## Table of volume per atom and density for crystals of space group Pm-3m that contain sulfur

Calculations with PBEsol in VASP give the volume per atom and density listed below for 9 crystals of space group Pm-3m that contain sulfur. The mean atomic mass is not a result of the calculations, but follows directly from the formula.

```
crystal  mean atomic mass (u)  volume per atom (Å³)  density (g/cm³)
Cd4SO3                   66.2                14.776              7.4
Pt4SeS3                 119.4                16.005             12.4
CdHg3S4                 105.3                20.249              8.6
LaY3S4                   66.7                21.456              5.2
Cd4Se3S                  89.8                21.774              6.9
Ba3GeS4                  76.6                29.664              4.3
Ba3SnS4                  82.4                30.356              4.5
Ba3SrS4                  78.5                30.598              4.3
Ba3PbS4                  93.4                30.658              5.1
```

The largest volume per atom in the table belongs to Ba3PbS4, at 30.658 Å³, and the smallest to Cd4SO3, at 14.776 Å³. The volume per atom broadly runs against the density: where the density is higher, the volume per atom is mostly smaller. The tendency does not hold for every pair. For Ba3PbS4, the density is higher than for Ba3GeS4 (5.1 g/cm³ and 4.3 g/cm³), but the volume per atom is larger (30.658 Å³ and 29.664 Å³). Although Ba3PbS4 has the larger volume per atom, it is the denser of the two. The reason is that its atoms are heavier on average, 93.4 u against 76.6 u for Ba3GeS4, and density is the mean atomic mass divided by the volume per atom. Although the density of LaY3S4 (5.2 g/cm³) is close to that of Ba3PbS4 (5.1 g/cm³), their volume per atom differs clearly: 21.456 Å³ against 30.658 Å³.